This table holds calculated density of states near the Fermi level and Fermi velocity for 7 crystals that contain sulfur. I ran the calculations in PySCF 2.15.1 at the revPBE level. The crystal structures come from an earlier relaxation with PBE. Unlike the other columns, the mean atomic mass comes from the formula, not from the calculations.

| crystal | DOS within 0.2 eV of the Fermi level (states/eV per atom) | mean Fermi velocity (×10⁵ m/s) | mean atomic mass (u) |
|---|---|---|---|
| ErS (zinc blende) | 7.5 | 0.207 | 99.66 |
| HoS (rock salt) | 2.1 | 1.209 | 98.50 |
| InAgSO (P3m1) | 0.4 | 2.814 | 67.69 |
| Hg2SeS (R-3m) | 0.5 | 4.977 | 128.05 |
| ScS (rock salt) | 0.5 | 7.215 | 38.51 |
| ZrS (rock salt) | 0.7 | 7.843 | 61.64 |
| YS (rock salt) | 0.4 | 8.909 | 60.48 |

Crystals with a higher mean atomic mass mostly have a lower Fermi velocity. One deviation concerns Hg2SeS and HoS: with 128.05 u against 98.50 u, Hg2SeS has the higher mean atomic mass, yet its Fermi velocity, 4.977 ×10⁵ m/s, is higher than the 1.209 ×10⁵ m/s of HoS. The Fermi velocity of YS, 8.909 ×10⁵ m/s, is the highest in the table, and that of ErS, 0.207 ×10⁵ m/s, is the lowest.